Crystals that contain titanium: calculated maximum zone-centre phonon frequency without LO shift, bulk modulus, Young's modulus and volume per atom

The table gives the maximum zone-centre phonon frequency without LO shift, bulk modulus, Young's modulus and volume per atom of 13 crystals that contain titanium, all of which I computed at the PET-OMat-S level using UPET.

| crystal | structure | max. phonon at Γ, no LO shift (cm⁻¹) | bulk modulus (GPa) | Young's modulus (GPa) | volume per atom (Å³) |
|---|---|---|---|---|---|
| TiCrSb2 | P-3m1 | 237.9 | 77.1 | 105 | 21.28 |
| Ti4GeSn2C | Pm | 563.6 | 8.0 | 38 | 19.28 |
| SrTiNi2P2 | R3m | 331.6 | 94.4 | 111 | 17.36 |
| ZrTiW2Si4 | Pmm2 | 416.7 | 156.4 | 133 | 15.80 |
| TiAl5WMo | P4/mmm | 348.1 | 135.4 | 133 | 15.61 |
| Ti5Al10Co | P4mm | 371.6 | 110.6 | 177 | 15.46 |
| Ti2CuW | P4/mmm | 289.9 | 142.8 | 122 | 15.43 |
| Ti3TaSi4 | Pmm2 | 403.4 | 144.8 | 196 | 15.23 |
| Ti2V3Mo3 | Pmm2 | 278.2 | 175.1 | 108 | 15.07 |
| TiGaNiRu | P4mm | 317.7 | 175.8 | 203 | 13.68 |
| Ti3VO8 | Cm | 876.5 | 165.1 | 153 | 12.21 |
| Ti3Nb2MoN6 | P4/mmm | 591.9 | 276.6 | 196 | 10.24 |
| Ti4NbCrN6 | P-3m1 | 567.5 | 254.2 | 344 | 9.70 |

As a rule, though not without exceptions, the crystals with a higher bulk modulus are those whose volume per atom is smaller. An exception: ZrTiW2Si4 has a higher bulk modulus than Ti5Al10Co (156.4 GPa against 110.6 GPa), yet its volume per atom of 15.80 Å³ is larger than the 15.46 Å³ of Ti5Al10Co. At the upper end of the volume per atom values lies TiCrSb2 with 21.28 Å³. At the lower end lies Ti4NbCrN6 with 9.70 Å³.